# The electron affinity, ionisation energy and mean nearest-neighbour distance of sheets that contain titanium, as calculated

For 10 sheets that contain titanium, I calculated the electron affinity, ionisation energy and mean nearest-neighbour distance with PBE in GPAW, and the results are in the table below.

| crystal | electron affinity (eV) | ionisation energy (eV) | mean nearest-neighbour distance (Å) |
|---|---|---|---|
| TiCdCl6 | 5.8 | 7.86 | 2.40 |
| TiCdBr3Cl3 | 5.6 | 7.34 | 2.46 |
| TiCdBr6 | 5.6 | 7.07 | 2.57 |
| TiSn3SeS7 | 5.9 | 6.47 | 2.51 |
| Ti2SeS3 | 5.8 | 6.32 | 2.44 |
| TiBrN | 5.7 | 6.31 | 2.22 |
| Ti3Se5S | 5.6 | 6.18 | 2.50 |
| TiSeS | 5.7 | 6.06 | 2.47 |
| HfTiSe2S2 | 5.4 | 5.53 | 2.52 |
| TiS3 | 5.1 | 5.39 | 2.26 |

Between the mean nearest-neighbour distance and the electron affinity there is no clear connection in these results. TiCdBr6 has the largest mean nearest-neighbour distance in the table, at 2.57 Å, and TiBrN the smallest, at 2.22 Å.